## The energy above the bulk and band gap of sheets that contain chlorine

For 13 sheets that contain chlorine, the table gives the energy above the bulk and band gap as PBE+D3(BJ) calculations in VASP 6.6.1 yield them.

| crystal | form | energy above the bulk (J/m²) | band gap (eV) |
|---|---|---|---|
| MgCl2 | 4 layers | 0.208 | 5.728 |
| CdGeCl6 | 2 layers | 0.180 | 2.525 |
| Ga4N3Cl3 | single layer | 0.243 | 2.053 |
| ZrHfP2Cl2 | single layer | 0.359 | 2.011 |
| LaNbN2Cl2 | single layer | 0.283 | 1.690 |
| Hf2BrN2Cl | 3 layers | 0.315 | 1.622 |
| Ag4I2BrCl | 2 layers | 0.352 | 1.370 |
| TiPbI3Cl3 | 2 layers | 0.197 | 1.068 |
| Ni3P3TeCl3 | single layer | 0.545 | 0.000 |
| YInCl2 | 3 layers | 0.261 | 0.000 |
| BiTeCl | 4 layers | 0.420 | 0.000 |
| TaPbPCl | 2 layers | 0.370 | 0.000 |
| ScVAs2Cl2 | single layer | 0.397 | 0.000 |

CdGeCl6 has the lowest energy above the bulk of the set and Ni3P3TeCl3 the highest, with 0.180 J/m² and 0.545 J/m². Crystals with a larger band gap tend to have a lower energy above the bulk. ZrHfP2Cl2 and TiPbI3Cl3 run against this trend: ZrHfP2Cl2 has the larger band gap (2.011 eV against 1.068 eV), yet its energy above the bulk is higher, 0.359 J/m² against 0.197 J/m². We also find the reverse behaviour for Ag4I2BrCl and YInCl2: the band gap of Ag4I2BrCl (1.370 eV) is larger than that of YInCl2 (0.000 eV), but the energy above the bulk of Ag4I2BrCl (0.352 J/m²) is higher than that of YInCl2 (0.261 J/m²). A mean energy above the bulk of 0.425 J/m² characterizes the 3 crystals that contain phosphorus, while the remaining crystals average 0.286 J/m².